**Crystals of space group P1 that contain carbon: formation energy and lattice parameter a**

For 8 crystals of space group P1 that contain carbon, the formation energy and lattice parameter a given here were calculated with r2SCAN, using VASP. No calculation enters the mean atomic mass, which is determined by the formula of each crystal.

| crystal | mean atomic mass (u) | formation energy (eV/atom) | a (Å) |
|---|---|---|---|
| Si22SnC | 31.19 | 0.072 | 6.5943 |
| Si3Ge2Sn2PbC4 | 60.18 | 0.603 | 6.1579 |
| Si3Ge2SnPb2C4 | 67.56 | 0.612 | 6.0347 |
| SiP2C | 25.51 | 0.234 | 5.5376 |
| Zn4PC4N7 | 27.41 | -0.105 | 5.4084 |
| Ta2NbW3C5 | 96.94 | -0.298 | 5.3592 |
| TiTaNbCN2 | 60.29 | -1.058 | 5.1094 |
| Si5C7 | 18.71 | 0.740 | 4.6018 |

Within this table, the lattice parameter a and the formation energy show no clear relation to each other. Among the crystals listed, Si22SnC has the largest lattice parameter a, at 6.5943 Å, and Si5C7 the smallest, at 4.6018 Å.